Crystals that contain hydrogen: band gaps

We calculated the band gaps of 10 crystals that contain hydrogen. The method was PBEsol. The calculations ran in SIESTA 5.4.2. Structure relaxation was done separately, with r2SCAN. The mean atomic mass comes from the formula alone. No calculation was needed for it.

| crystal | band gap (eV) | mean atomic mass (u) |
|---|---|---|
| FeHSeO (Pm) | 0.00 | 37.96 |
| Ba2Fe2H2Se2O (I4/mmm) | 0.00 | 62.48 |
| SrAlSnH (P3m1) | 0.61 | 58.58 |
| NaSb3H2O9 (P-1) | 1.81 | 35.62 |
| Cs2PtH3F3 (Fmm2) | 2.39 | 57.88 |
| Ca3H2I4 (I4/mmm) | 2.45 | 69.98 |
| K3SiH7 (P4/mbm) | 2.91 | 13.86 |
| NaAs3H2O9 (P-1) | 2.93 | 26.25 |
| MgH2 (rutile) | 3.52 | 8.77 |
| NaP3H2O9 (P-1) | 5.58 | 17.46 |

The band gap falls steadily in the series NaP3H2O9 5.58 eV, NaAs3H2O9 2.93 eV, NaSb3H2O9 1.81 eV. Here one element is replaced by heavier members of its group. Compare the band gap with the mean atomic mass. Where the band gap is larger, the mean atomic mass tends to be lower. Compare Ca3H2I4 with FeHSeO. Ca3H2I4 has a band gap of 2.45 eV, FeHSeO one of 0.00 eV. Still, Ca3H2I4 has a higher mean atomic mass, with 69.98 u against 37.96 u. Group the crystals by whether they contain sodium. There are 3 that do, with a mean band gap of 3.44 eV. The others have a mean band gap of 1.70 eV.

Expect the band gaps from PBEsol to be smaller than measured ones, as is usual.